### Computed values of density and Young's modulus for crystals that contain titanium

The table below lists the density and Young's modulus of 9 crystals that contain titanium, all of which were calculated with SevenNet-0 in SevenNet 0.13.0.

```json
[
  {"crystal": "TiTaCo9Mo", "structure": "P4mm", "density (g/cm³)": 10.0, "Young's modulus (GPa)": 161.1},
  {"crystal": "ZrTiMoN3", "structure": "P3m1", "density (g/cm³)": 7.2, "Young's modulus (GPa)": 160.5},
  {"crystal": "TiNb2Co8Mo", "structure": "P3m1", "density (g/cm³)": 8.9, "Young's modulus (GPa)": 135.1},
  {"crystal": "SrTi2PbO6", "structure": "Pmm2", "density (g/cm³)": 5.8, "Young's modulus (GPa)": 92.3},
  {"crystal": "Ti2Pt2SiGe", "structure": "Pmn2_1", "density (g/cm³)": 10.5, "Young's modulus (GPa)": 58.9},
  {"crystal": "ZrHfTiMoSi8", "structure": "P2", "density (g/cm³)": 5.9, "Young's modulus (GPa)": 128.7},
  {"crystal": "Hf2TiNbO8", "structure": "Pmmm", "density (g/cm³)": 7.1, "Young's modulus (GPa)": 205.9},
  {"crystal": "TiMoC", "structure": "R3m", "density (g/cm³)": 6.8, "Young's modulus (GPa)": 212.5},
  {"crystal": "TiRu", "structure": "CsCl type", "density (g/cm³)": 8.4, "Young's modulus (GPa)": 142.4}
]
```

Knowing the density of a crystal in this table does not give a clear indication of its Young's modulus. Of all the crystals in the table, Ti2Pt2SiGe has the highest density at 10.5 g/cm³, while SrTi2PbO6 has the lowest density at 5.8 g/cm³.